**Table of band gap and ionisation energy for films that contain barium**

Below are 11 films that contain barium. For each one, VASP calculations at the LAK level give the band gap and ionisation energy shown. The crystal structures were relaxed with PBEsol before these calculations.

```
crystal         crystal structure                    film  band gap (eV)  ionisation energy (eV)
BaHCl(100)                      –  9 Å, Ba at the surface          4.154                     5.1
BaIF(100)                  P4/nmm                  13.8 Å          4.308                     5.4
BaSrH2Cl2(100)                  –  9 Å, Sr at the surface          4.551                     5.9
BaO(001)                rock salt                  16.8 Å          2.381                     3.3
BaSeS3(001)                P2_1/m                  13.6 Å          1.606                     5.3
BaP2C(10-10)                 R-3m                   9.0 Å          1.056                     4.7
Ba3GaN3(0001)              P6_3/m                   5.7 Å          0.899                     2.8
BaCaH2Cl2(100)                  –  9 Å, Ca at the surface          4.486                     6.3
BaPCl(010)                     Cc                   4.7 Å          1.746                     3.9
BaPbH2Cl2(100)                  –  9 Å, Pb at the surface          2.644                     5.2
BaAgBi(11-20)            P6_3/mmc                   9.8 Å          0.408                     3.6
```

In general, a higher ionisation energy goes with a larger band gap in this table. The tendency breaks for BaP2C(10-10) and BaO(001). With 4.7 eV against 3.3 eV, the ionisation energy of BaP2C(10-10) is higher, yet its band gap (1.056 eV) is smaller than that of BaO(001) (2.381 eV). Compare BaSeS3(001) and BaHCl(100) as well. Of the two, BaSeS3(001) shows the higher ionisation energy, 5.3 eV against 5.1 eV, and still its band gap of 1.606 eV is smaller than the 4.154 eV of BaHCl(100).